Below are the mean nearest-neighbour distance and band gap for 8 sheets that contain tellurium. All values were calculated with r2SCAN using the unnamed plane-wave code.

```
crystal        mean nearest-neighbour distance (Å)  band gap (eV)
Pb3BiSb5Te12                                3.0924          1.058
Pb3Bi2Sb4Te12                               3.0913          1.093
Bi5SbTe8Se                                  3.0297          1.065
LaTe3                                       2.9625          0.000
GaGeSbTe4                                   2.8650          0.000
Mo4Te7Se                                    2.6606          1.143
W2MoTe3Se3                                  2.6014          1.341
TaWTe3S                                     2.5741          0.000
```

Sorting by mean nearest-neighbour distance does not bring the band gap into any recognisable order for this set. Looking at the mean nearest-neighbour distance column, the largest value belongs to Pb3BiSb5Te12 (3.0924 Å) and the smallest to TaWTe3S (2.5741 Å).